Density, formation energy and mean nearest-neighbour distance for a set of crystals of two elements

For 12 crystals of two elements, we calculated the density, formation energy and mean nearest-neighbour distance with PBE+D3(BJ) as implemented in Quantum ESPRESSO. The mean atomic mass follows from the formula alone and does not come from the calculations.

```
crystal	mean atomic mass (u)	density (g/cm³)	formation energy (eV/atom)	mean nearest-neighbour distance (Å)
H2O (I4_1/amd)	6.00	1.58	-1.04	0.9984
GeO2 (P4_2/nmc)	34.88	4.97	-1.49	1.7884
ZnO (wurtzite)	40.69	5.60	-1.43	1.9844
AgF2 (Pbca)	48.62	5.60	-1.09	2.1120
AlGa (R-3m)	48.35	4.85	0.03	2.8355
BiSb (zinc blende)	165.37	6.30	0.36	3.0484
CdI2 (R-3m)	122.07	5.70	-0.88	2.9977
SbI4 (Imma)	125.87	5.43	-0.50	3.0155
LuS (rock salt)	103.52	9.23	-2.08	2.6507
LaBr2 (P6_3/mmc)	99.57	5.04	-1.96	3.0345
SiS2 (Pa-3)	30.74	3.34	-0.36	2.3246
CdS (WC type)	72.23	5.82	-0.42	2.7502
```

A higher mean atomic mass generally goes with a larger mean nearest-neighbour distance, although not in every case. The tendency does not hold for ZnO and SiS2. Although ZnO has a higher mean atomic mass, 40.69 u compared with 30.74 u, its mean nearest-neighbour distance of 1.9844 Å is smaller than the 2.3246 Å of SiS2. CdI2 and LaBr2 likewise run against the tendency. With 122.07 u, CdI2 has a higher mean atomic mass than LaBr2, which has 99.57 u. Nevertheless, the mean nearest-neighbour distance of CdI2 is smaller: 2.9977 Å versus 3.0345 Å. Of all crystals listed, BiSb has the largest mean nearest-neighbour distance (3.0484 Å), while H2O has the smallest mean nearest-neighbour distance (0.9984 Å).